### Calculated maximum shift of a host atom and defect formation energy for helium interstitials

Calculated values of the maximum shift of a host atom and defect formation energy for 11 helium interstitials are collected in the table. The calculations used PBEsol in the unnamed plane-wave code.

| crystal | crystal structure | defect | max. shift of a host atom (Å) | defect formation energy (eV) |
|---|---|---|---|---|
| MoN | P6_3mc | He interstitial, cell of 33 atoms | 0.126 | 4.4 |
| Na3InP2O8 | C2/m | He interstitial, cell of 43 atoms | 0.113 | 0.6 |
| Nb3S4 | P6_3/m | He interstitial, cell of 29 atoms | 0.003 | 0.0 |
| ThLuAl6 | P-6m2 | He interstitial, cell of 25 atoms | 0.340 | 3.0 |
| Rh3Si2 | P-3m1 | He interstitial, −1% biaxial strain in the (0001) plane, cell of 31 atoms | 0.040 | 2.0 |
| Cd2SeS | I-42d | He interstitial, cell of 41 atoms | 0.090 | 0.5 |
| Sc4Ir7Si6 | Im-3m | He interstitial, cell of 35 atoms | 0.618 | 2.6 |
| AgPd2Sn | P4/mmm | He interstitial, cell of 33 atoms | 0.230 | 2.9 |
| PaNa3F8 | I4/mmm | He interstitial, cell of 25 atoms | 0.030 | 0.3 |
| GaAlSb2 | P3m1 | He interstitial, cell of 37 atoms | 0.039 | 0.4 |
| ThAu2 | P6/mmm | He interstitial, cell of 37 atoms | 0.344 | 2.1 |

On the whole, the maximum shift of a host atom is larger where the defect formation energy is higher. Against this tendency, the He interstitial in MoN has a higher defect formation energy than the He interstitial in Sc4Ir7Si6 (4.4 eV against 2.6 eV) and still a smaller maximum shift of a host atom (0.126 Å against 0.618 Å). Looking at the maximum shift of a host atom column, the largest value belongs to the He interstitial in Sc4Ir7Si6 (0.618 Å) and the smallest to the He interstitial in Nb3S4 (0.003 Å).